## Table of density of states near the Fermi level and work function for films with (001) faces

Calculations with LDA in SIESTA gave the density of states near the Fermi level and work function of 16 films with (001) faces, which are collected in this table. Before these calculations, all structures had been relaxed with PBE.

```json
[
  {"crystal": "Co3Ir2(001)", "crystal structure": "Immm", "film": "12.9 Å", "DOS within 0.2 eV of the Fermi level (states/eV per atom)": 1.59, "work function (eV)": 4.9},
  {"crystal": "ZrTi2N3(001)", "crystal structure": "Immm", "film": "13.9 Å", "DOS within 0.2 eV of the Fermi level (states/eV per atom)": 0.38, "work function (eV)": 3.4},
  {"crystal": "TiNbN2(001)", "crystal structure": "I4_1/amd", "film": "6.5 Å", "DOS within 0.2 eV of the Fermi level (states/eV per atom)": 0.55, "work function (eV)": 3.1},
  {"crystal": "PtRu2(001)", "crystal structure": "Immm", "film": "16.5 Å", "DOS within 0.2 eV of the Fermi level (states/eV per atom)": 1.35, "work function (eV)": 4.4},
  {"crystal": "TiGe2(001)", "crystal structure": "Fddd", "film": "8.8 Å", "DOS within 0.2 eV of the Fermi level (states/eV per atom)": 0.95, "work function (eV)": 4.2},
  {"crystal": "Ni3Cu2Sn2(001)", "crystal structure": "C2/m", "film": "14.5 Å", "DOS within 0.2 eV of the Fermi level (states/eV per atom)": 0.65, "work function (eV)": 4.3},
  {"crystal": "Zr2HfN3(001)", "crystal structure": "I4/mmm", "film": "13.7 Å", "DOS within 0.2 eV of the Fermi level (states/eV per atom)": 0.32, "work function (eV)": 2.2},
  {"crystal": "Au(001)", "crystal structure": "–", "film": "10 Å, Au at the surface", "DOS within 0.2 eV of the Fermi level (states/eV per atom)": 0.29, "work function (eV)": 5.4},
  {"crystal": "CoIrSiGe(001)", "crystal structure": "P2_1", "film": "9.6 Å", "DOS within 0.2 eV of the Fermi level (states/eV per atom)": 0.76, "work function (eV)": 4.9},
  {"crystal": "CoAs(001)", "crystal structure": "Pnma", "film": "11.7 Å", "DOS within 0.2 eV of the Fermi level (states/eV per atom)": 0.53, "work function (eV)": 5.0},
  {"crystal": "TiNiSi(001)", "crystal structure": "Pnma", "film": "7.0 Å", "DOS within 0.2 eV of the Fermi level (states/eV per atom)": 1.03, "work function (eV)": 3.9},
  {"crystal": "ZrSi2(001)", "crystal structure": "Cmcm", "film": "3.7 Å", "DOS within 0.2 eV of the Fermi level (states/eV per atom)": 0.57, "work function (eV)": 4.2},
  {"crystal": "Nb3Mo4(001)", "crystal structure": "C2/m", "film": "21.3 Å", "DOS within 0.2 eV of the Fermi level (states/eV per atom)": 0.73, "work function (eV)": 3.4},
  {"crystal": "Cu4Pt(001)", "crystal structure": "Immm", "film": "13.2 Å", "DOS within 0.2 eV of the Fermi level (states/eV per atom)": 0.39, "work function (eV)": 4.3},
  {"crystal": "TaNbW2(001)", "crystal structure": "C2/c", "film": "9.2 Å", "DOS within 0.2 eV of the Fermi level (states/eV per atom)": 0.82, "work function (eV)": 4.5},
  {"crystal": "HfP(001)", "crystal structure": "rock salt", "film": "13.1 Å", "DOS within 0.2 eV of the Fermi level (states/eV per atom)": 0.48, "work function (eV)": 4.0}
]
```

In this set of crystals, the density of states near the Fermi level gave no clear indication of the work function. No crystal in the table had a density of states near the Fermi level above that of Co3Ir2(001), which was 1.59 states/eV per atom, or below that of Au(001), which was 0.29 states/eV per atom.